Results for films that contain manganese: work function, surface energy and net spin moment per atom

What follows is a table of 9 films that contain manganese together with their work function, surface energy and net spin moment per atom, each value calculated with PBE in SIESTA 5.4.2.

```
crystal        crystal structure   film  work function (eV)  surface energy (J/m²)  net moment per atom (μB)
MnGa(110)                 P4/mmm  3.8 Å                 4.2                    1.4                       1.7
MnNi2(110)                I4/mmm  9.3 Å                 4.0                    2.2                       1.6
CaMn2Pb2(100)             I4/mmm  9.0 Å                 3.5                    0.8                       1.5
LaMn2Si2(101)             I4/mmm  3.8 Å                 4.5                    1.8                       1.2
MnNiP(010)                  Pnma  3.4 Å                 4.3                    1.8                       1.2
MnAlCoCu(110)               P4mm  6.3 Å                 4.4                    1.8                       1.2
MnP(001)                    Pnma  5.8 Å                 5.0                    2.0                       1.1
MnO2(001)                 rutile  4.3 Å                 5.1                    2.1                       1.0
MnAl2Ni(110)              P4/mmm  4.0 Å                 4.3                    1.9                       0.8
```

For most pairs of crystals in the table, the one whose net spin moment per atom is larger has the smaller work function. Not every pair fits the tendency. The net spin moment per atom of LaMn2Si2(101) (1.2 μB) is larger than that of MnAl2Ni(110) (0.8 μB), but the work function of LaMn2Si2(101), 4.5 eV, is larger than the 4.3 eV found for MnAl2Ni(110).